# Crystals of space group Pmmm that contain selenium: lattice parameter a and formation energy

The values of lattice parameter a and formation energy in the table come from r2SCAN calculations in VASP 6.6.1 on 13 crystals of space group Pmmm that contain selenium. Unlike the other columns, the mean atomic mass depends only on the formula.

| crystal | a (Å) | formation energy (eV/atom) | mean atomic mass (u) |
|---|---|---|---|
| Mg3SnTe2Se2 | 4.104 | -0.9111 | 75.60 |
| SiGeSn2Se8 | 3.817 | -0.0751 | 80.83 |
| Mg3PtTe2Se2 | 4.032 | -0.7639 | 85.14 |
| Mg3HgTe2Se2 | 4.129 | -0.8481 | 85.83 |
| Cd4TeSeS2 | 4.023 | -0.5570 | 90.04 |
| Ge3SnTe2Se2 | 4.161 | -0.0939 | 93.72 |
| Cd4TeSe2S | 4.022 | -0.5750 | 95.91 |
| CdHg2SnSe4 | 4.101 | -0.3316 | 118.52 |
| Cd2Pb2Te3Se | 4.374 | -0.4624 | 137.62 |
| Hg3SnTe2Se2 | 4.208 | -0.1602 | 141.70 |
| SnPb3Te2Se2 | 4.483 | -0.4868 | 144.18 |
| CdPb3Te3Se | 4.464 | -0.5143 | 149.47 |
| Pb4Te3Se | 4.557 | -0.5400 | 161.32 |

At 4.557 Å, the lattice parameter a of Pb4Te3Se exceeds that of every other crystal here, and at 3.817 Å, the lattice parameter a of SiGeSn2Se8 falls below all the rest. Crystals with a larger lattice parameter a mostly have a higher mean atomic mass as well. One exception involves Mg3SnTe2Se2 and Cd4TeSe2S. The lattice parameter a of Mg3SnTe2Se2 is larger (4.104 Å against 4.022 Å), but its mean atomic mass is lower (75.60 u against 95.91 u). Splitting the table, we find a mean lattice parameter a of 4.470 Å for the 4 crystals that contain lead and of 4.066 Å for all others. A lattice parameter a of 4.104 Å for Mg3SnTe2Se2 and 4.101 Å for CdHg2SnSe4 puts the two close together, but the mean atomic mass sets them apart: 75.60 u against 118.52 u.